**Results for films that contain tellurium: band gap, electron affinity and ionisation energy**

Listed below are 11 films that contain tellurium together with their band gap, electron affinity and ionisation energy, as calculated with PBE using VASP. The crystal structures used in these calculations had previously been relaxed with LDA.

```
crystal            crystal structure    film  band gap (eV)  electron affinity (eV)  ionisation energy (eV)
SnPb2TeSe2(110)               I4/mmm   9.2 Å           0.26                   3.676                   3.933
Ge5Te4S(010)                      Cm   4.1 Å           0.51                   3.942                   4.451
Ge2SnTe2Se(11-20)               P3m1   8.3 Å           0.57                   4.003                   4.570
PbTe(110)                  rock salt  13.5 Å           0.68                   3.941                   4.624
InCuTe2(110)                   I-42d   8.7 Å           0.83                   3.767                   4.595
ZnHg4Te5(100)                   Imm2   9.0 Å           0.85                   3.971                   4.826
InTlTe2(101)                  I4/mcm   5.4 Å           0.96                   3.889                   4.847
Pb3TeSeS(11-20)                 P3m1   8.6 Å           1.03                   3.586                   4.620
Pb2TeSe(11-20)                  R-3m   4.4 Å           1.27                   3.377                   4.644
MgSnTeS(11-20)                   R3m   6.1 Å           1.43                   3.367                   4.793
Cs2TeCl6(111)                  Fm-3m  11.6 Å           2.51                   3.426                   5.933
```

The table shows a tendency for the band gap to be smaller in crystals whose electron affinity is larger. The comparison of ZnHg4Te5(100) with SnPb2TeSe2(110) departs from the trend: the electron affinity is 3.971 eV for ZnHg4Te5(100) and 3.676 eV for SnPb2TeSe2(110), but the band gap is 0.85 eV and 0.26 eV, so ZnHg4Te5(100) has the larger value. The electron affinity ranges from 3.367 eV for MgSnTeS(11-20) to 4.003 eV for Ge2SnTe2Se(11-20).